Here you'll find 8 films that contain oxygen. For each, the surface energy and mean nearest-neighbour distance were calculated with PET-OMat-S in UPET.

\begin{tabular}{lrrrr}
\hline
crystal & crystal structure & film & surface energy (J/m²) & mean nearest-neighbour distance (Å) \\
\hline
ZnCdO2(010) & Pmn2\_1 & 18.3 Å & 1.9 & 2.0212 \\
IrO2(100) & rutile & 6.8 Å & 1.8 & 1.9704 \\
TiO2(010) & Pbca & 13.9 Å & 0.8 & 1.8735 \\
MgZn2CdO4(010) & Amm2 & 8.0 Å & 1.8 & 1.8631 \\
AlCoO3(0001) & R-3 & 12.9 Å & 1.5 & 1.8368 \\
MgSiO3(11-20) & R3c & 4.9 Å & 1.0 & 1.7882 \\
GeO2(0001) & P3\_121 & 7.6 Å & 0.8 & 1.7703 \\
CO2(100) & P4\_12\_12 & 8.2 Å & -0.7 & 1.3146 \\
\hline
\end{tabular}

Crystals with a larger mean nearest-neighbour distance tend to have a higher surface energy as well. Compare TiO2(010) with AlCoO3(0001). Although the mean nearest-neighbour distance of TiO2(010) is larger (1.8735 Å against 1.8368 Å), its surface energy is lower, at 0.8 J/m² against 1.5 J/m².